Table of mean nearest-neighbour distance, density and formation energy: crystals that contain tantalum

Here we compare 10 crystals that contain tantalum by their mean nearest-neighbour distance, density and formation energy. The values are not measured but calculated, with WC in SIESTA 5.4.2. The column for mean atomic mass is included for comparison. It is fixed by the formula rather than obtained from the calculations.

```
crystal,mean atomic mass (u),mean nearest-neighbour distance (Å),density (g/cm³),formation energy (eV/atom)
Ba2LaTaO6 (C2/m),69.1,2.175,7.2,-3.279
TaAl (WC type),104.0,2.852,10.2,-0.172
HfTa2C3 (P-3m1),96.1,2.242,14.0,-0.880
ScTaPb2O6 (P4/mmm),73.6,2.137,9.2,-2.574
Ta2NbP3 (Ima2),91.3,2.420,8.6,-0.435
TaNbC2 (P4/mmm),74.5,2.228,11.2,-0.702
TaNbGeSe (P1),106.4,2.615,10.1,-0.438
Zr2TaNb2N5 (R3m),61.9,2.214,9.3,-1.688
Ta3Ag (Cu3Au type),162.7,2.912,15.5,0.269
TaWN2 (P-3m1),98.2,2.199,15.7,-0.966
```

- Crystals with a larger mean nearest-neighbour distance mostly have a higher formation energy as well.
- Compare Ba2LaTaO6 with ScTaPb2O6. The mean nearest-neighbour distance of Ba2LaTaO6 is 2.175 Å, that of ScTaPb2O6 2.137 Å, and yet the formation energy of Ba2LaTaO6 (-3.279 eV/atom) is lower than that of ScTaPb2O6 (-2.574 eV/atom).
- Looking down the column for mean nearest-neighbour distance, we find the largest value for Ta3Ag (2.912 Å) and the smallest for ScTaPb2O6 (2.137 Å).
- A similar mean nearest-neighbour distance does not mean a similar formation energy. For Ba2LaTaO6 the values are 2.175 Å and -3.279 eV/atom, for TaWN2 they are 2.199 Å and -0.966 eV/atom.